Bulk modulus and Young's modulus across a set of crystals that contain niobium

Each row of the table is one of 12 crystals that contain niobium. The columns hold bulk modulus and Young's modulus. These were obtained from calculations with PET-OMAD-S in UPET.

| crystal | structure | bulk modulus (GPa) | Young's modulus (GPa) |
|---|---|---|---|
| Hf6NbC4N3 | R3m | 246.79 | 396.79 |
| TiTaNb2C4 | I-4m2 | 273.96 | 390.61 |
| Nb2V2WC5 | R-3m | 298.56 | 388.74 |
| Hf2TiNbN4 | Pmn2_1 | 257.61 | 359.57 |
| Zr5Nb2N7 | C2/m | 251.95 | 326.55 |
| NbSi2 | P6_422 | 160.94 | 286.02 |
| TaNbMoP3 | P-6 | 196.07 | 278.85 |
| LuNbSi2 | Pmc2_1 | 137.51 | 210.81 |
| Ti6TaNbSi8 | Cmmm | 140.52 | 136.97 |
| ZrNbSiGe | Pmm2 | 130.77 | 117.13 |
| TiNb2Al | P4/mmm | 127.62 | 65.22 |
| NbV | CsCl type | 151.22 | 40.38 |

In this table, a higher Young's modulus tends to go with a higher bulk modulus. The tendency has exceptions. The tendency does not hold for every pair. For Hf6NbC4N3, the Young's modulus is higher than for Nb2V2WC5 (396.79 GPa and 388.74 GPa), but the bulk modulus is lower (246.79 GPa and 298.56 GPa). The comparison of LuNbSi2 with NbV gives another exception. LuNbSi2 reaches the higher Young's modulus of the two, with 210.81 GPa for LuNbSi2 and 40.38 GPa for NbV. For bulk modulus, the value of LuNbSi2 is lower, with 137.51 GPa for LuNbSi2 and 151.22 GPa for NbV. Averaged over the 3 crystals that contain carbon, the bulk modulus is 273.10 GPa. Averaged over the others, it is 172.69 GPa. For Nb2V2WC5, the bulk modulus is 298.56 GPa. No other crystal in the table reaches this value. At the other end, TiNb2Al has the lowest bulk modulus, 127.62 GPa.